The table below lists the mean nearest-neighbour distance, effective electron mass and maximum zone-centre phonon frequency without LO shift of 11 crystals of space group Cmmm, all calculated with PBEsol in GPAW 26.7.0.

```
crystal      mean nearest-neighbour distance (Å)  electron mass (mₑ)  max. phonon at Γ, no LO shift (cm⁻¹)
KAl2TlH8                                   1.893                0.32                               1823.85
Si3SnO8                                    1.814                0.35                                889.71
SnSiO4                                     1.844                0.27                                827.37
HfSnO4                                     2.072                0.34                                762.54
BeCdF4                                     1.821                0.52                                710.90
CaCdF4                                     2.226                0.56                                444.34
CaHgF4                                     2.258                0.58                                430.12
K2Ca2BrCl5                                 2.799                0.44                                284.65
Rb2Ca2BrCl5                                2.859                0.41                                282.70
LiAg2Br3                                   2.793                0.21                                199.34
Cs3I2Br                                    3.779                0.29                                 73.32
```

Looking at effective electron mass alone, CaHgF4 leads with 0.58 mₑ, and LiAg2Br3 trails with 0.21 mₑ. Knowing the effective electron mass of a crystal here says little about its mean nearest-neighbour distance.